## Computed mean nearest-neighbour distance, formation energy and density across crystals of space group P-3m1

Runs with PBE in VASP give the mean nearest-neighbour distance, formation energy and density of 7 crystals of space group P-3m1 shown below. The calculations do not produce the mean atomic mass. The formula determines it.

```
crystal	mean nearest-neighbour distance (Å)	formation energy (eV/atom)	density (g/cm³)	mean atomic mass (u)
Ti2AlGa3O9	1.9371	-1.97	4.293	31.7
ZrRuN2	2.2142	-0.37	8.193	55.1
FeMoP2	2.3135	-0.54	6.716	53.4
ZnIr2Si2	2.4211	-0.43	11.029	101.2
Al6Ni3Ag	2.4930	-0.44	4.978	44.6
Zr2HfS6	2.6950	-1.25	5.022	61.5
Zn2Cd4Se3S3	2.7301	-0.44	6.087	76.1
```

The density ranges from 4.293 g/cm³ for Ti2AlGa3O9 to 11.029 g/cm³ for ZnIr2Si2. Across the table, densities and formation energies mostly rise together. Exceptions exist, among them FeMoP2 and Al6Ni3Ag. The density of FeMoP2 is higher (6.716 g/cm³ versus 4.978 g/cm³), while its formation energy is lower (-0.54 eV/atom versus -0.44 eV/atom).